# Calculated maximum atomic spin moment, change in volume per atom and maximum gap near the Fermi level of point defects in crystals that contain lanthanum

For 13 point defects in crystals that contain lanthanum, the maximum atomic spin moment, change in volume per atom and maximum gap near the Fermi level below were calculated with r2SCAN in the unnamed plane-wave code.

| crystal | crystal structure | defect | max. spin moment of an atom (μB) | change in volume (%) | max. gap near the Fermi level (eV) |
|---|---|---|---|---|---|
| LaCO | C2/m | Ti-doped, cell of 24 atoms | 0.1 | −6.7 | 2.57 |
| La4Zr3HfO14 | R-3m | H-doped, cell of 44 atoms | 0.1 | −0.3 | 3.22 |
| La2O3 | P-3m1 | Pb-doped, cell of 45 atoms | 0.2 | −0.1 | 3.03 |
| LaNbO4 | I4_1/a | Hf-doped, cell of 48 atoms | 0.1 | 0.1 | 4.49 |
| La2Lu2Y2O9 | P3m1 | N-doped, cell of 45 atoms | 0.6 | 0.2 | 3.61 |
| LaAlO3 | R-3c | 7.14% Ni | 1.0 | 0.3 | 1.94 |
| LaVO4 | I4_1/amd | 25% W | 0.2 | 1.8 | 3.14 |
| La2MgCoO6 | R-3 | Ir-doped, cell of 40 atoms | 1.0 | 1.9 | 1.21 |
| BaLaAlS4 | P2_1/m | Sn-doped, cell of 28 atoms | 0.2 | 2.6 | 1.44 |
| La2MgGeO6 | R-3 | Bi-doped, cell of 70 atoms | 0.2 | 3.0 | 2.27 |
| LaGaO3 | R-3c | 4.17% P | 0.4 | 3.9 | 1.96 |
| LaGaS2O | Pbcm | As-doped, cell of 40 atoms | 0.3 | 4.3 | 1.44 |
| LiLa2FeO6 | R-3 | 16.7% S | 2.5 | 19.5 | 0.95 |

As a tendency, the change in volume per atom is smaller where the maximum gap near the Fermi level is larger. An exception: N-doped La2Lu2Y2O9 has a larger maximum gap near the Fermi level than Ti-doped LaCO (3.61 eV against 2.57 eV), and still its change in volume per atom of 0.2 % is larger than that of Ti-doped LaCO, −6.7 %. At 19.5 %, the change in volume per atom of LiLa2FeO6 with 16.7% S is the largest. At −6.7 %, that of Ti-doped LaCO is the smallest.